## Computed values of maximum zone-centre phonon frequency without LO shift and mean nearest-neighbour distance for crystals of three elements

The following table contains the maximum zone-centre phonon frequency without LO shift and mean nearest-neighbour distance of 17 crystals of three elements. All values are calculated, using MACE-MPA-0 in MACE.

```
crystal       structure  max. phonon at Γ, no LO shift (cm⁻¹)  mean nearest-neighbour distance (Å)
CaLiBi     half-Heusler                                   234                                 3.11
Al2CuAg            Pmm2                                   309                                 2.68
Rb2PdCl4         P4/mmm                                   313                                 2.66
In4Ni3Pt             R3                                   184                                 2.66
V2RuMo          Heusler                                   252                                 2.63
Ga2BiAs            P3m1                                   215                                 2.57
TiCo2W           P4/mmm                                   227                                 2.57
KAl9Co2          P6/mmm                                   399                                 2.53
Mg3SeS2           I-4m2                                   335                                 2.50
MgTiS3               Cm                                   417                                 2.39
Ni2SiAs          Pmn2_1                                   342                                 2.33
Co4IrSi10          C2/m                                   376                                 2.33
MgCd6O7            C2/m                                   445                                 2.31
Na4PbO3              Cc                                   504                                 2.24
VWC2              P-3m1                                   633                                 2.15
CrInO3           Pna2_1                                   673                                 2.05
SnSiO4            P-3m1                                  1087                                 1.74
```

The largest mean nearest-neighbour distance in the table belongs to CaLiBi, at 3.11 Å. The smallest belongs to SnSiO4, at 1.74 Å. In most cases, a crystal with a higher maximum zone-centre phonon frequency without LO shift has a smaller mean nearest-neighbour distance. Al2CuAg and Ga2BiAs run against this tendency. Al2CuAg has the higher maximum zone-centre phonon frequency without LO shift of the two (309 cm⁻¹ against 215 cm⁻¹), yet its mean nearest-neighbour distance is larger (2.68 Å against 2.57 Å).